### Mean nearest-neighbour distance and band gap of crystals of space group I-42m

For 8 crystals of space group I-42m, the table gives the mean nearest-neighbour distance and band gap as calculated with AM05 in VASP.

```json
[
  {"crystal": "LuYAl2O6", "mean nearest-neighbour distance (Å)": 1.95, "band gap (eV)": 3.8},
  {"crystal": "Zn2AlCuS4", "mean nearest-neighbour distance (Å)": 2.29, "band gap (eV)": 1.8},
  {"crystal": "Cu3SbS4", "mean nearest-neighbour distance (Å)": 2.29, "band gap (eV)": 0.0},
  {"crystal": "Zn2GaCuS4", "mean nearest-neighbour distance (Å)": 2.29, "band gap (eV)": 1.4},
  {"crystal": "Zn2InCuS4", "mean nearest-neighbour distance (Å)": 2.32, "band gap (eV)": 0.9},
  {"crystal": "Cu2HgSnS4", "mean nearest-neighbour distance (Å)": 2.34, "band gap (eV)": 0.0},
  {"crystal": "ZnCu2GeSe4", "mean nearest-neighbour distance (Å)": 2.40, "band gap (eV)": 0.0},
  {"crystal": "CdCu2GeSe4", "mean nearest-neighbour distance (Å)": 2.43, "band gap (eV)": 0.0}
]
```

On the whole, the band gap is smaller where the mean nearest-neighbour distance is larger. Zn2InCuS4 goes against this tendency. Its mean nearest-neighbour distance is larger than that of Cu3SbS4 (2.32 Å against 2.29 Å), yet its band gap, 0.9 eV, is larger than the 0.0 eV of Cu3SbS4.

Usually, the band gaps calculated with AM05 fall below the measured ones.